Surface energy, mean nearest-neighbour distance and work function calculated for films with (010) faces

For 10 films with (010) faces, the surface energy, mean nearest-neighbour distance and work function were obtained from r2SCAN calculations carried out in VASP, and the results are compiled below.

```
crystal,crystal structure,film,surface energy (J/m²),mean nearest-neighbour distance (Å),work function (eV)
RuSb2(010),Pnnm,10.0 Å,1.20,2.5897,4.7
Mg2Cu(010),Fddd,8.9 Å,1.10,2.5922,3.8
TiTaAl3Co(010),Amm2,5.5 Å,2.25,2.5985,4.3
Ti2WMoC4(010),C2/m,4.6 Å,3.26,2.0911,4.2
TaNbP2(010),Pc,18.7 Å,2.31,2.5007,3.8
ZrHfN2(010),Pmmn,9.0 Å,1.69,2.2098,2.0
AgW3(010),Immm,4.4 Å,2.31,2.6587,4.4
TaNb3As2P2(010),Cm,6.8 Å,2.52,2.4778,4.8
W2Si3Ge(010),Amm2,6.9 Å,2.23,2.5204,4.3
NiSi(010),Pmmn,9.8 Å,1.79,2.3046,5.0
```

The upper end of the work function range is occupied by NiSi(010) (5.0 eV) and the lower end by ZrHfN2(010) (2.0 eV). A clear connection between surface energy and work function cannot be established from these data.